### Data brief on point defects in crystals that contain titanium: change in volume per atom, substitution energy and distance to the site's neighbours

This brief covers 15 point defects in crystals that contain titanium. The change in volume per atom, substitution energy and distance to the site's neighbours in the table come from my rVV10 calculations in the unnamed plane-wave code.

```
crystal	crystal structure	defect	change in volume (%)	substitution energy (eV)	mean distance to neighbours (Å)
TiNb2PtS8	P3m1	Zr-doped, cell of 48 atoms	0.82	-1.442	2.5686
ZrTiSe4	P2/m	Cl-doped, cell of 24 atoms	0.07	-1.139	2.7165
TiTe2	CdI2 type	Zr-doped, cell of 27 atoms	1.35	-0.455	2.8955
TiSnSe4	P3m1	Cr-doped, cell of 24 atoms	-3.49	-0.408	2.5534
TiMoSe2S2	P3m1	Cl-doped, cell of 24 atoms	-0.35	0.441	2.5422
Ti3WTe8	P-6m2	As-doped, cell of 48 atoms	1.02	0.502	2.5849
Zr3TiTe7Se	P3m1	P-doped, cell of 36 atoms	-0.94	0.524	2.5576
Hf2TiTaSe8	C2/m	P-doped, cell of 36 atoms	-0.17	0.766	2.5074
Ti2Sn3Se4S6	P3m1	As-doped, cell of 45 atoms	-0.16	1.322	2.7466
Zr2TiWTe8	P-1	Ta-doped, cell of 36 atoms	-0.31	1.524	2.8748
ZrTiS4	P-3m1	Nb-doped, cell of 24 atoms	-2.16	1.639	2.5032
TiS2	CdI2 type	Sb-doped, cell of 27 atoms	1.11	2.244	2.9000
TiPBr	P3m1	C-doped, cell of 27 atoms	-2.10	2.277	1.9730
HfTiSe2S2	P3m1	As-doped, cell of 24 atoms	-0.85	2.534	2.6758
TiSe2	CdI2 type	Pb-doped, cell of 27 atoms	3.88	3.765	2.8554
```

I find the largest distance to the site's neighbours for Sb-doped TiS2 (2.9000 Å) and the smallest for C-doped TiPBr (1.9730 Å). Where the distance to the site's neighbours is larger, the change in volume per atom is usually larger too. Ta-doped Zr2TiWTe8 and As-doped Ti3WTe8 do not fit the tendency. With 2.8748 Å against 2.5849 Å, Ta-doped Zr2TiWTe8 has the larger distance to the site's neighbours, while its change in volume per atom of -0.31 % is smaller than the 1.02 % of As-doped Ti3WTe8. With distances to the site's neighbours of 2.8748 Å and 2.8554 Å, Ta-doped Zr2TiWTe8 and Pb-doped TiSe2 are almost alike. Their changes in volume per atom, -0.31 % and 3.88 %, are not. The defects carry no charge, and atoms are exchanged with the pure elements in the energies given.